The table below contains 6 crystals of space group P3m1, together with their effective hole mass and band gap as calculated in Quantum ESPRESSO with revPBE. Before these calculations, the structures were relaxed with PBE. The column of mean atomic mass requires no calculation, as it is determined by the formula.

| crystal | hole mass (mₑ) | band gap (eV) | mean atomic mass (u) |
|---|---|---|---|
| Zn2TeSe | 0.22 | 0.55 | 84.33 |
| Mg2Mn4SeS5 | 0.58 | 0.46 | 42.30 |
| Na3Li3P2 | 0.51 | 1.17 | 18.97 |
| Na3Li3As2 | 0.32 | 0.73 | 29.95 |
| Na3Li3Sb2 | 0.34 | 0.98 | 41.66 |
| ZnSiN2 | 0.61 | 0.65 | 30.37 |

The largest band gap in the table belongs to Na3Li3P2, at 1.17 eV, and the smallest to Mg2Mn4SeS5, at 0.46 eV. The table shows a tendency for the band gap to be smaller in crystals whose mean atomic mass is higher. An exception is found in Zn2TeSe and Mg2Mn4SeS5: although the mean atomic mass of Zn2TeSe is higher (84.33 u against 42.30 u), its band gap is larger than that of Mg2Mn4SeS5 (0.55 eV against 0.46 eV). Separating the 3 crystals that contain sodium from the rest gives a mean band gap of 0.96 eV for the former and 0.55 eV for the latter. For Na3Li3P2 1.17 eV, Na3Li3As2 0.73 eV, Na3Li3Sb2 0.98 eV, where one element is replaced by the next one down its group, the band gap does not follow a single direction.